For 14 crystals of three elements, the following table gives the bulk modulus, volume per atom, maximum zone-centre phonon frequency without LO shift and shear modulus. These values come from calculations with PET-OMat-S, carried out in UPET 0.3.1.

```
crystal,structure,bulk modulus (GPa),volume per atom (Å³),"max. phonon at Γ, no LO shift (cm⁻¹)",shear modulus (GPa)
K4SeS,R-3m,18.0,36.77,165.9,7.93
Fe7NiB4,Cmm2,231.1,9.01,545.9,119.58
Ni2PBr,P-4m2,69.4,17.53,459.9,13.59
NiPtIr2,P3m1,268.3,14.06,241.5,91.55
Cr4MoN5,P-6m2,353.3,8.53,642.0,170.69
ZrVSi2,Pmn2_1,151.2,15.45,423.5,93.33
Ga2SnTe,I-42d,35.3,31.43,221.4,19.10
In8As3N5,Pm,80.1,20.28,488.5,31.38
Ti3PtSi4,Pm,139.2,14.98,438.6,53.52
NdSn2Pb,P4/mmm,49.8,28.34,119.4,13.35
Co2CS,Pmn2_1,162.6,11.11,636.0,49.32
Al10CuMo,R-3,102.8,15.69,379.4,30.37
Al2Ni3Cu3,Pmm2,159.1,11.78,333.9,57.72
Ti3MoSi2,P-3m1,160.0,14.87,374.6,61.33
```

Crystals with a higher bulk modulus tend to have a smaller volume per atom, although this is a tendency rather than a strict rule. NiPtIr2 and Co2CS run against this tendency. NiPtIr2 has the higher bulk modulus (268.3 GPa against 162.6 GPa), while its volume per atom of 14.06 Å³ is larger than the 11.11 Å³ of Co2CS. K4SeS stands out with a volume per atom of 36.77 Å³, the largest in the table, while the volume per atom of Cr4MoN5, at 8.53 Å³, is the smallest.